# Crystals that contain gallium: minimum direct gap and effective hole mass

The minimum direct gap and effective hole mass shown here were calculated for 14 crystals that contain gallium with VASP 6.6.1 at the r2SCAN+rVV10 level. The geometries come from a prior relaxation with PBE.

```
crystal      structure  minimum direct gap (eV)  hole mass (mₑ)
ScAlGa2N4           Pm                    3.053             2.2
Al2GaInO6           Cm                    2.566             5.0
YGaN2            P-4m2                    2.019             1.4
YGa2N3           P-3m1                    1.842             0.7
LuAlGa2S6           R3                    1.594             1.2
AlGa3InP5          R3m                    1.496             0.3
AlGaInP3          P3m1                    1.360             0.3
Ga8As3P5            Pm                    1.265             0.2
Al4Ga3As7          R3m                    1.213             0.2
AlGa3InN5          R3m                    1.113             0.6
Al3GaSb2As2       Fmm2                    0.830             0.2
LuAlGa2Se6          R3                    0.689             0.9
Al2GaInSe6          R3                    0.627             0.5
AlGa3InAs5         R3m                    0.413             0.1
```

Al2GaInO6 has the largest effective hole mass in the table (5.0 mₑ), and AlGa3InAs5 has the smallest effective hole mass (0.1 mₑ). For most crystals, the larger the effective hole mass, the larger the minimum direct gap. Compare LuAlGa2Se6 and AlGa3InP5. With 0.9 mₑ, the effective hole mass of LuAlGa2Se6 is larger than the 0.3 mₑ of AlGa3InP5, yet its minimum direct gap, 0.689 eV, is smaller than 1.496 eV.